For 11 crystals of three elements, the elastic constant C12 and minimum optical phonon frequency were calculated with SevenNet-l3i5 using SevenNet, and the results are collected in the table below.

```
crystal             C12 (GPa)  min. optical phonon at Γ (cm⁻¹)
HfCrN2 (P-6m2)            528                             −101
ZrWN2 (P-3m1)             283                               76
Mo3SiC2 (P6_3/mmc)        186                               42
TiAl3O6 (R3)              178                              233
NiPdGe (P6_3/mmc)         170                              −52
Ti3C2N (I4/mmm)           159                              199
V6NiSi (Pm-3)             150                              156
MnZn2Cu (P4/mmm)           55                              101
NaLiSe2 (P6_3/mmc)         26                               23
RbAgCl2 (P-3m1)            22                               37
LiInO (P4/mmm)             21                              127
```

The elastic constant C12 does not appear to follow the minimum optical phonon frequency in any consistent way across this set of crystals. It should be borne in mind that a negative frequency in the table stands for an imaginary one, and that an imaginary frequency means the structure is not stable in the form considered.